Here you find 15 crystals that contain lithium with their mean nearest-neighbour distance, density and formation energy, each calculated with PBE in SIESTA 5.4.2.

```
crystal         structure  mean nearest-neighbour distance (Å)  density (g/cm³)  formation energy (eV/atom)
Li2TaNbO6            P4/m                               2.0635              5.5                       -2.69
LiNbO3             P4/mbm                               2.0666              4.2                       -2.54
NaCa2LiSi2H2O8         P1                               1.6222              2.7                       -2.53
Li5NbO5              C2/m                               1.9861              3.1                       -2.31
LiTi2GaO6          P4/mmm                               2.0729              3.9                       -2.17
Li2MgC2O6             R-3                               1.5047              2.5                       -1.97
Li2GeO3            Cmc2_1                               1.8450              3.3                       -1.93
NaLiLa2Se4         P4/mmm                               2.9375              4.7                       -1.72
Li3AuCl4           I4/mmm                               2.6029              3.8                       -1.39
Li2ScAsS4            C2/m                               2.6025              3.0                       -1.26
LiLaCdP2             Pmmm                               2.6800              5.2                       -0.78
LiLaPbP2             Pmmm                               2.7293              6.1                       -0.72
LiAl2Rh           Heusler                               2.6230              4.9                       -0.70
Li5LaSi4             P4/m                               2.6339              2.7                       -0.14
BaCaLi2Zn2           Amm2                               2.9910              3.6                       -0.09
```

The mean nearest-neighbour distance is largest for BaCaLi2Zn2, at 2.9910 Å, and smallest for Li2MgC2O6, at 1.5047 Å. As the formation energy rises, the mean nearest-neighbour distance tends to rise too. Li2MgC2O6 and Li2TaNbO6 go against the tendency. The formation energy of Li2MgC2O6 is higher (-1.97 eV/atom, compared with -2.69 eV/atom), and still its mean nearest-neighbour distance is smaller: 1.5047 Å compared with 2.0635 Å.